We calculated the density, formation energy and mean nearest-neighbour distance of 13 crystals that contain copper with PBEsol, using the unnamed plane-wave code, and collected the results in the table. You can get the mean atomic mass from the formula alone, without any calculation of the crystal.

\begin{tabular}{lrrrrr}
\hline
crystal & structure & mean atomic mass (u) & density (g/cm³) & formation energy (eV/atom) & mean nearest-neighbour distance (Å) \\
\hline
CuAgSn3 & P3m1 & 106 & 7.88 & 0.063 & 2.758 \\
CuPt7 & Fm-3m & 179 & 20.29 & -0.073 & 2.745 \\
BaCu4Pb3Te8 & I4mm & 127 & 7.46 & -0.311 & 2.720 \\
Cu5Ag3 & I4/mmm & 80 & 9.91 & 0.109 & 2.656 \\
Nb3Co2Cu & P4/mmm & 77 & 9.16 & -0.027 & 2.645 \\
Zr2CuAuSi4 & P-4m2 & 69 & 7.27 & -0.584 & 2.612 \\
Nb2Al3Cu & P6\_3/mmc & 55 & 6.14 & -0.411 & 2.605 \\
MnCuAgSiTe4 & I-4 & 96 & 5.73 & -0.005 & 2.578 \\
InCuSe2 & P3m1 & 84 & 5.81 & -0.345 & 2.447 \\
AlCoCu & I4mm & 50 & 7.18 & -0.216 & 2.429 \\
Li3Cu3AsP & P3m1 & 40 & 4.93 & -0.365 & 2.400 \\
TiZnCu2S4 & I-4 & 46 & 4.17 & -0.775 & 2.275 \\
Cu4SiGeO8 & I-4 & 34 & 4.98 & -1.145 & 1.771 \\
\hline
\end{tabular}

As a rule, the higher the formation energy, the larger the mean nearest-neighbour distance, though not without exceptions. One pair that goes against it is MnCuAgSiTe4 (formation energy -0.005 eV/atom, mean nearest-neighbour distance 2.578 Å) and BaCu4Pb3Te8 (formation energy -0.311 eV/atom, mean nearest-neighbour distance 2.720 Å). MnCuAgSiTe4 has the higher formation energy, yet its mean nearest-neighbour distance is smaller. Among these crystals, Cu4SiGeO8 has the lowest formation energy (-1.145 eV/atom) and Cu5Ag3 the highest (0.109 eV/atom).